The minimum direct gap, electron affinity and ionisation energy of 14 films with (110) faces were calculated with PBEsol in GPAW 26.7.0 and are listed below. All structures were first relaxed with r2SCAN.

| crystal | crystal structure | film | minimum direct gap (eV) | electron affinity (eV) | ionisation energy (eV) |
|---|---|---|---|---|---|
| Rb2SiF6(110) | Fm-3m | 12.2 Å | 6.660 | 1.3 | 8.00 |
| Cd2Sn3O8(110) | C2/m | 10.9 Å | 1.074 | 5.7 | 6.74 |
| LiCl(110) | rock salt | 19.7 Å | 5.232 | 1.2 | 6.42 |
| AlN(110) | zinc blende | 9.3 Å | 2.934 | 3.0 | 5.68 |
| LiInO2(110) | I4_1/amd | 6.1 Å | 1.650 | 3.9 | 5.52 |
| Ba2YNbO6(110) | Fm-3m | 12.0 Å | 2.555 | 2.7 | 5.23 |
| BeSiAs2(110) | I-42d | 7.5 Å | 1.049 | 4.6 | 5.17 |
| CaC2(110) | I4/mmm | 13.5 Å | 1.608 | 3.6 | 4.98 |
| MgTe(110) | rock salt | 12.5 Å | 0.618 | 4.4 | 4.87 |
| ZnSnSb2(110) | I-42d | 4.4 Å | 0.817 | 4.2 | 4.73 |
| InSb(110) | zinc blende | 4.6 Å | 1.422 | 3.6 | 4.71 |
| SrMgSe2(110) | P4/mmm | 14.8 Å | 0.897 | 3.6 | 4.53 |
| Pb2SeS(110) | P4/mmm | 12.0 Å | 1.181 | 3.3 | 4.45 |
| TiRhAs(110) | half-Heusler | 4.1 Å | 0.566 | 4.0 | 4.26 |

- The minimum direct gap is largest for Rb2SiF6(110) (6.660 eV) and smallest for TiRhAs(110) (0.566 eV).
- Crystals with a larger electron affinity mostly have a smaller minimum direct gap.
- An exception: the electron affinity of Cd2Sn3O8(110) is larger than that of TiRhAs(110) (5.7 eV against 4.0 eV), but its minimum direct gap is larger (1.074 eV against 0.566 eV).